The net spin moment per atom and band gap on the k-point mesh of 9 crystals that contain oxygen in this table come from PBE+U calculations in VASP. Zero stands for any gap under 0.1 eV.

| crystal | structure | net moment per atom (μB) | gap on the k-point mesh (eV) |
|---|---|---|---|
| NiSbO2F2 | C2/c | 0.000 | 0.0 |
| LiMnBiO4 | Imma | 0.000 | 0.0 |
| SrMn4CrO7 | Cmc2_1 | 0.174 | 0.0 |
| Sr2Ca2V3O10 | I4/mmm | 0.176 | 0.4 |
| Nb2CrO7 | Cm | 0.200 | 0.7 |
| Mg3CoSi2O8 | Imma | 0.214 | 2.7 |
| KNaCrO3 | C2/c | 0.333 | 1.8 |
| V3Ga2InO9 | P2_1 | 0.400 | 0.8 |
| BaFeC2O6 | R-3c | 0.400 | 3.9 |

Crystals with a larger band gap on the k-point mesh mostly have a larger net spin moment per atom as well. Mg3CoSi2O8 does not fit this trend. Its band gap on the k-point mesh is larger than that of V3Ga2InO9 (2.7 eV against 0.8 eV), yet its net spin moment per atom is smaller (0.214 μB against 0.400 μB).